# Band gaps across crystals that contain hydrogen

This entry covers 8 crystals that contain hydrogen. Their band gaps come from HLE16 calculations run in VASP. All calculations start from structures that had already been relaxed with r2SCAN+D3(BJ). Keep in mind that the mean atomic mass comes straight from the formula, not from the calculations.

```
crystal       structure  band gap (eV)  mean atomic mass (u)
AlH2N              P3m1            5.7                    11
GaH2N              P3m1            4.7                    21
InH2N              P3m1            2.9                    33
H8C13O             P2/c            2.8                     8
H8C13S             P2/c            2.6                     9
H8SeC13            P2/c            2.5                    11
TeH8C13            P2/c            2.3                    13
As2H2C9S2Cl2        P-1            0.9                    23
```

The band gap ranges from 0.9 eV for As2H2C9S2Cl2 up to 5.7 eV for AlH2N. In this table, the mean atomic mass and the band gap show no clear relation. Splitting the table helps here: 5 crystals contain carbon, with a mean band gap of 2.2 eV, against 4.4 eV for the others. In the series AlH2N 5.7 eV, GaH2N 4.7 eV, InH2N 2.9 eV, only one element changes, moving down its group, and the band gap goes down at every step.